Calculated distance to the site's neighbours and change in volume per atom of point defects in crystals that contain hafnium

For 7 point defects in crystals that contain hafnium, the distance to the site's neighbours and change in volume per atom were calculated with PET-OMat-S, using UPET, and are collected in the following table.

| crystal | crystal structure | defect | mean distance to neighbours (Å) | change in volume (%) |
|---|---|---|---|---|
| Hf3Ge3N8 | R3 | C-doped, cell of 28 atoms | 2.020 | 1.1 |
| HfSi | Pnma | 25% Nb | 2.713 | -2.7 |
| ZrHfTi2O8 | Pmm2 | In-doped, cell of 24 atoms | 2.172 | 3.9 |
| ZrHf7N8 | P-6m2 | 12.5% C | 2.265 | 1.0 |
| Hf2Ru2AsP | P-6 | Ge-doped, cell of 36 atoms | 2.690 | 0.1 |
| ZrHf2CN | R3m | 14.3% B | 2.336 | 0.7 |
| ZrHfSi2O8 | I-4m2 | Sb-doped, cell of 36 atoms | 1.879 | 3.6 |

Where the change in volume per atom is larger, the distance to the site's neighbours is mostly smaller. This does not hold for In-doped ZrHfTi2O8 and C-doped Hf3Ge3N8. The change in volume per atom of In-doped ZrHfTi2O8 is larger (3.9 % against 1.1 %), but its distance to the site's neighbours is larger, at 2.172 Å against 2.020 Å. For the 4 crystals that contain zirconium, the mean distance to the site's neighbours is 2.163 Å. For the remaining ones, it is 2.474 Å.